Here are 9 crystals that contain tin with their transverse speed of sound, Young's modulus and Poisson's ratio. The values come from PET-OMAD-S calculations run in UPET.

```
crystal	transverse speed of sound (km/s)	Young's modulus (GPa)	Poisson's ratio
InAuSn (Amm2)	0.88	22.44	0.445
LuZnSn (half-Heusler)	1.33	43.20	0.387
CdCu2SnSe4 (Ama2)	1.61	41.40	0.376
Ge4SnSe4S (C2/m)	2.30	77.59	0.279
Si5Sn2Pb (Cmm2)	2.37	70.41	0.307
Li2ZnSnS4 (I-42m)	2.38	48.64	0.315
Mg2SnPbS4 (Cmmm)	2.42	73.87	0.306
WSiSn (Cm)	3.24	288.28	0.222
SiGe3Sn2N8 (R-3m)	4.59	342.37	0.233
```

Crystals with a higher Young's modulus mostly have a lower Poisson's ratio, though not in every case. LuZnSn and CdCu2SnSe4 go against this. LuZnSn has the higher Young's modulus of the two (43.20 GPa against 41.40 GPa), yet its Poisson's ratio is higher: 0.387 against 0.376. Of all the crystals here, WSiSn has the lowest Poisson's ratio, 0.222, and InAuSn the highest, 0.445. The 3 crystals that contain silicon have a mean Poisson's ratio of 0.254, the others one of 0.351.